The change in volume per atom and distance to the site's neighbours of platinum-doped crystals

For 16 platinum-doped crystals, the following table gives the change in volume per atom and distance to the site's neighbours as calculated with r2SCAN+rVV10 in the unnamed plane-wave code.

| crystal | crystal structure | defect | change in volume (%) | mean distance to neighbours (Å) |
|---|---|---|---|---|
| Si3N4 | P6_3/m | Pt-doped, cell of 42 atoms | 1.36 | 1.9989 |
| ZnO | zinc blende | Pt-doped, cell of 32 atoms | 1.72 | 2.1658 |
| ZnS | P6_3mc | Pt-doped, cell of 32 atoms | 0.31 | 2.3655 |
| Pd2Si | P-62m | Pt-doped, cell of 27 atoms | 0.26 | 2.4109 |
| Ni2Si3 | P6_3/mmc | Pt-doped, cell of 30 atoms | 2.03 | 2.4743 |
| GaSb | zinc blende | Pt-doped, cell of 32 atoms | -0.56 | 2.5588 |
| Al4RhRu3 | Im-3m | Pt-doped, cell of 32 atoms | 0.28 | 2.6098 |
| Fe | fcc | Pt-doped, cell of 27 atoms | 1.29 | 2.6150 |
| ThNi2 | cubic Laves | Pt-doped, cell of 24 atoms | 1.57 | 2.6266 |
| WSi2 | P6_222 | Pt-doped, cell of 27 atoms | 1.69 | 2.6341 |
| SiTe2 | CdI2 type | Pt-doped, cell of 27 atoms | -0.25 | 2.6835 |
| PbSe | rock salt | Pt-doped, cell of 32 atoms | -2.93 | 2.7039 |
| Ge2Sb2Te5 | P-3m1 | Pt-doped, cell of 36 atoms | -2.91 | 2.7368 |
| GeSb2Te4 | R3m | Pt-doped, cell of 28 atoms | -3.01 | 2.7565 |
| InPd3 | I4/mmm | Pt-doped, cell of 32 atoms | 0.10 | 2.8184 |
| Ag | fcc | Pt-doped, cell of 27 atoms | -0.69 | 2.8634 |

Pt-doped Ni2Si3 has the largest change in volume per atom in the table, 2.03 %, and Pt-doped GeSb2Te4 has the smallest, -3.01 %. On the whole, the change in volume per atom falls as the distance to the site's neighbours rises, with some exceptions. Pt-doped WSi2 and Pt-doped Pd2Si go against this tendency: Pt-doped WSi2 has the larger distance to the site's neighbours (2.6341 Å against 2.4109 Å), yet its change in volume per atom is larger (1.69 % against 0.26 %).